### Computed minimum direct gaps for crystals of space group P-3m1

The minimum direct gaps shown here for 7 crystals of space group P-3m1 come from PBE+D3(BJ) calculations run in Quantum ESPRESSO 7.5. Before these calculations, all structures had been relaxed with PBE. Unlike the other columns, the mean atomic mass is simply worked out from each formula.

| crystal | minimum direct gap (eV) | mean atomic mass (u) |
|---|---|---|
| AlInCu2O4 | 1.2 | 41.61 |
| La2O3 | 4.0 | 65.16 |
| Na3I2Br | 3.4 | 67.11 |
| K3I2Br | 3.8 | 75.17 |
| Lu2O3 | 4.1 | 79.59 |
| Rb3I2Br | 3.7 | 98.35 |
| Ag3I2Br | 1.0 | 109.55 |

Lu2O3 comes out on top for minimum direct gap with 4.1 eV, while Ag3I2Br sits at the bottom with 1.0 eV. In this table, the minimum direct gap and the mean atomic mass don't seem to be related in any clear way. Here the minimum direct gap doesn't follow a steady trend as one element moves down its group: Na3I2Br 3.4 eV, K3I2Br 3.8 eV, Rb3I2Br 3.7 eV.